VASP 6.6.1 calculations at the r2SCAN level were carried out for 10 point defects in crystals that contain magnesium, and the resulting maximum atomic spin moment and maximum gap near the Fermi level are tabulated below.

| crystal | crystal structure | defect | max. spin moment of an atom (μB) | max. gap near the Fermi level (eV) |
|---|---|---|---|---|
| Mg2Zn3O5 | Cm | 25% Au | 0.37 | 0.7 |
| SrMg2N2 | P4mm | 8.33% Cu | 0.27 | 0.9 |
| MgZn2O3 | P3m1 | N-doped, cell of 24 atoms | 0.51 | 1.4 |
| MgSc2GeO6 | P2_1/c | P-doped, cell of 40 atoms | 0.36 | 1.9 |
| MgZnCd2S4 | P3m1 | Mn-doped, cell of 32 atoms | 4.41 | 1.9 |
| MgGaInO4 | R3m | Mg vacancy, cell of 27 atoms | 0.46 | 2.0 |
| MgS | P6_3mc | As-doped, cell of 48 atoms | 0.34 | 2.6 |
| Mg2SiGeN4 | I-4 | Mg vacancy (site 2 of 2), cell of 39 atoms | 0.30 | 3.0 |
| Mg5ZnO6 | P31m | Mg vacancy (site 1 of 2), cell of 35 atoms | 0.41 | 3.2 |
| MgO | rock salt | close pair of N dopants, cell of 32 atoms | 0.57 | 3.8 |

The values in the table give no indication of a clear link between the maximum gap near the Fermi level and the maximum atomic spin moment. Among the crystals listed, MgO (close pair of N dopants) has the largest maximum gap near the Fermi level, at 3.8 eV, and Mg2Zn3O5 with 25% Au the smallest, at 0.7 eV.